Films that contain gold and their calculated density of states near the Fermi level and work function

The table below gives the density of states near the Fermi level and work function of 7 films that contain gold, as calculated with PBE+D3 in GPAW. These calculations start from structures that had been relaxed with PBEsol.

\begin{tabular}{lrrrr}
\hline
crystal & crystal structure & film & DOS within 0.2 eV of the Fermi level (states/eV per atom) & work function (eV) \\
\hline
LiInCuAu(110) & F-43m & 8.8 Å & 0.38 & 3.73 \\
MgAu(110) & – & 9 Å, Mg at the surface & 0.36 & 3.94 \\
Li2AuSn(110) & F-43m & 9.1 Å & 0.34 & 3.97 \\
Al4CuAu(100) & I422 & 12.3 Å & 0.37 & 4.29 \\
MgCdAu2(110) & – & 9 Å, Cd at the surface & 0.33 & 4.41 \\
In2AgAuO4(11-20) & P-6m2 & 6.6 Å & 0.07 & 4.65 \\
TlAuP2(11-20) & R3m & 8.1 Å & 0.54 & 5.16 \\
\hline
\end{tabular}

The values of the density of states near the Fermi level and those of the work function vary independently of one another, as far as this table shows. The density of states near the Fermi level ranges from 0.07 states/eV per atom for In2AgAuO4(11-20) to 0.54 states/eV per atom for TlAuP2(11-20).